Crystals of space group Imm2: minimum direct gap and density

For 16 crystals of space group Imm2, we worked out the minimum direct gap and density. The method was PBE, and the program was VASP. The table shows the values. We did not calculate the mean atomic mass. It comes directly from the formula of each crystal.

| crystal | mean atomic mass (u) | minimum direct gap (eV) | density (g/cm³) |
|---|---|---|---|
| Al3Ga2As2P3 | 46.3 | 1.6 | 3.511 |
| Al5Sb2As3 | 60.3 | 0.8 | 3.843 |
| Al3Sb2As | 66.6 | 1.0 | 3.967 |
| Na2Sb2SeO3 | 52.1 | 1.3 | 4.294 |
| Al4InSb5 | 83.2 | 0.8 | 4.402 |
| Al2Ga3Sb2As3 | 73.1 | 0.3 | 4.657 |
| In7AsP6 | 76.0 | 0.2 | 4.697 |
| ScAlGaN3 | 30.6 | 2.0 | 5.082 |
| Zn3TeSe2 | 80.3 | 0.9 | 5.231 |
| Cu3I2Br | 87.4 | 0.9 | 5.468 |
| AlInCu2O4 | 41.6 | 1.0 | 5.651 |
| ZrHfTi2O8 | 41.1 | 2.5 | 5.794 |
| Zn2HgTe3 | 119.0 | 0.3 | 6.225 |
| Ti2Pb4Sb2O13 | 65.5 | 2.0 | 7.769 |
| Sn2Pb4P2O13 | 63.6 | 1.5 | 8.248 |
| ScPb2AsO6 | 63.0 | 2.6 | 8.260 |

The largest minimum direct gap belongs to ScPb2AsO6, with 2.6 eV. The smallest minimum direct gap belongs to In7AsP6, with 0.2 eV. There is a trend in the table. Crystals with a larger minimum direct gap tend to have a lower mean atomic mass. Ti2Pb4Sb2O13 and AlInCu2O4 go against this trend. The minimum direct gap of Ti2Pb4Sb2O13 is larger (2.0 eV against 1.0 eV). But its mean atomic mass is higher (65.5 u against 41.6 u). Of the crystals in the table, 3 contain lead. On average, their minimum direct gap is 2.0 eV. For the remaining ones it is 1.0 eV. These calculations do not show whether all of these crystals can be made. Some of them exist only on paper.